Quantum ESPRESSO was used with PBE to calculate the mean nearest-neighbour distance and band gap of the 11 films that contain sulfur tabulated below.

```
crystal	crystal structure	film	mean nearest-neighbour distance (Å)	band gap (eV)
Cd3Te2S(100)	I-4m2	9.1 Å	2.6795	1.147
Li3PSe2S2(110)	Fmm2	14.4 Å	2.2544	2.149
Al2CS(11-20)	R-3m	4.8 Å	2.0421	0.000
LaCuSO(11-20)	P-6m2	4.0 Å	2.1682	2.109
Ti3S2O4(001)	–	9 Å, S at the surface	1.9271	0.637
SnPb2S3(010)	P2_1/m	4.2 Å	2.6803	1.597
Zn5TeSe2S2(11-20)	R3m	6.1 Å	2.3730	2.060
Zr2CS(11-20)	P6_3/mmc	6.8 Å	2.3231	0.000
ScTlS2(11-20)	P6_3/mmc	7.6 Å	2.6145	1.849
Pb3SeS2(100)	C2/m	19.3 Å	2.8688	0.478
Pb2TeS(11-20)	R-3m	6.7 Å	2.9623	0.000
```

The band gap of a crystal here gives little indication of its mean nearest-neighbour distance.